Electron affinity and band gap of films that contain mercury

We calculated the electron affinity and band gap of 6 films that contain mercury with PBE+D3, using SIESTA. The results are given in the table. The structures used here had been relaxed with PBEsol.

| crystal | crystal structure | film | electron affinity (eV) | band gap (eV) |
|---|---|---|---|---|
| ZnHgO2(11-20) | P3m1 | 10.0 Å | 5.1 | 0.8 |
| Hg2TeSe(11-20) | R3m | 6.7 Å | 3.8 | 1.1 |
| Hg5Te4S(100) | Imm2 | 4.5 Å | 3.4 | 1.7 |
| ZnHgTeSe(11-20) | P3m1 | 4.3 Å | 3.3 | 2.4 |
| Cd2HgF6(100) | Immm | 7.7 Å | 4.6 | 2.4 |
| MgZn3HgS5(11-20) | R3m | 3.9 Å | 3.2 | 2.8 |

The band gap tends to fall as the electron affinity rises. For Cd2HgF6(100) and Hg5Te4S(100) the order is not as expected. Cd2HgF6(100) has a larger electron affinity (4.6 eV against 3.4 eV) and a larger band gap (2.4 eV against 1.7 eV).